Computed values: minimum direct gap and electronic permittivity of crystals that contain fluorine

Calculations with r2SCAN in the unnamed plane-wave code gave the minimum direct gap and electronic permittivity of 8 crystals that contain fluorine. These values are collected in the table. Unlike the other columns, the mean atomic mass is fixed by the formula. It was not calculated.

| crystal | structure | minimum direct gap (eV) | electronic relative permittivity | mean atomic mass (u) |
|---|---|---|---|---|
| CaF2 | P-62m | 7.859 | 2.4 | 26.02 |
| GeF3 | Fm-3m | 4.889 | 2.4 | 32.41 |
| MgHfF6 | R-3 | 8.370 | 1.9 | 39.60 |
| LaH2F | P6/mmm | 2.800 | 3.6 | 39.98 |
| SnF3 | Fm-3m | 3.908 | 2.4 | 43.93 |
| Sr2Cu2SeSF2 | P4mm | 1.895 | 5.1 | 56.42 |
| CsCdF3 | cubic perovskite | 5.359 | 2.5 | 60.46 |
| HgF2 | fluorite | 1.496 | 3.4 | 79.53 |

Crystals with a larger minimum direct gap mostly have a lower electronic permittivity. Check CsCdF3 and SnF3 for yourself. CsCdF3 has the larger minimum direct gap (5.359 eV, against 3.908 eV for SnF3), yet its electronic permittivity (2.5) is higher than that of SnF3 (2.4). In electronic permittivity, Sr2Cu2SeSF2 leads the table with 5.1. MgHfF6 comes last with 1.9.